Calculations with r2SCAN in the unnamed plane-wave code supplied the electron affinity and band gap for the 6 films with (110) faces that contain carbon listed here.

| crystal | crystal structure | film | electron affinity (eV) | band gap (eV) |
|---|---|---|---|---|
| ZnCN2(110) | I-42d | 12.4 Å | 2.8 | 3.48 |
| TaC(110) | zinc blende | 6.8 Å | 4.1 | 0.28 |
| Mg2C(110) | antifluorite | 7.7 Å | 3.5 | 0.54 |
| C(110) | diamond | 18.9 Å, H-capped | 0.6 | 2.37 |
| Si4GeC(110) | P-1 | 13.8 Å | 4.8 | 0.25 |
| HC2N3(110) | Cmc2_1 | 11.6 Å | 3.4 | 3.37 |

The spread in electron affinity is bounded by C(110), at 0.6 eV, and Si4GeC(110), at 4.8 eV. Crystals with a larger band gap tend, on the whole, to have a smaller electron affinity. The tendency does not hold everywhere. For ZnCN2(110), the band gap is 3.48 eV, above the 2.37 eV of C(110), but the electron affinity of ZnCN2(110), 2.8 eV, is larger than that of C(110), 0.6 eV.